Here we report calculated volume per atom, transverse speed of sound, shear modulus and density for 9 crystals of space group Imm2. All values come from PET-OMat-S calculations run in UPET.

\begin{tabular}{lrrrr}
\hline
crystal & volume per atom (Å³) & transverse speed of sound (km/s) & shear modulus (GPa) & density (g/cm³) \\
\hline
Mg2HgTe3 & 35.3 & 1.50 & 11.22 & 4.958 \\
Ga3Sb2P & 26.7 & 2.57 & 33.12 & 5.022 \\
GaIn2SbN2 & 19.5 & 2.34 & 35.00 & 6.370 \\
AlGaInP3 & 22.6 & 3.30 & 40.64 & 3.730 \\
Al5As4P & 23.0 & 3.49 & 40.87 & 3.365 \\
AlGa2AsN2 & 14.7 & 3.59 & 65.24 & 5.070 \\
CoNi2Pt2 & 13.0 & 2.39 & 83.06 & 14.519 \\
HfTi2Nb2C2N3 & 10.9 & 4.31 & 149.21 & 8.026 \\
W7MoN8 & 10.3 & 3.65 & 201.75 & 15.110 \\
\hline
\end{tabular}

Broadly, where the volume per atom is larger, the shear modulus is lower. Compare Al5As4P and GaIn2SbN2. Al5As4P has the larger volume per atom, 23.0 Å³ against 19.5 Å³, yet the shear modulus of Al5As4P, at 40.87 GPa, is higher than the 35.00 GPa of GaIn2SbN2. W7MoN8 has the highest shear modulus in the table, at 201.75 GPa, and Mg2HgTe3 has the lowest shear modulus, at 11.22 GPa. The 4 crystals that contain nitrogen have a mean shear modulus of 112.80 GPa, compared with 41.78 GPa for the rest.